### Computed lattice parameter a, formation energy and lattice parameter b of crystals of space group F222 that contain arsenic

Calculations with PET-OMAD-S in UPET gave lattice parameter a, formation energy and lattice parameter b for 6 crystals of space group F222 that contain arsenic. The table collects the results. The mean atomic mass is not a calculated result. It follows from the formula. Not every crystal listed here is known to be makeable. Some exist only as calculated structures.

| crystal | a (Å) | formation energy (eV/atom) | mean atomic mass (u) | b (Å) |
|---|---|---|---|---|
| ScTaIn2As2 | 5.342 | -0.25 | 100.9 | 9.08 |
| ScTaCd2As2 | 5.326 | -0.14 | 100.1 | 8.94 |
| Sc2Ta2GaAs | 5.242 | -0.57 | 99.4 | 8.83 |
| ScTaGa2As2 | 5.101 | -0.46 | 85.9 | 8.73 |
| ScTaAl2As2 | 5.069 | -0.46 | 71.6 | 8.73 |
| CdHgAs4 | 4.699 | 0.01 | 102.1 | 11.28 |

- No clear link between the mean atomic mass and the lattice parameter a appears in these data.
- The lattice parameter a ranges from 4.699 Å for CdHgAs4 to 5.342 Å for ScTaIn2As2.
- The lattice parameter a rises steadily along ScTaAl2As2 5.069 Å, ScTaGa2As2 5.101 Å, ScTaIn2As2 5.342 Å. In this series one element moves down its group.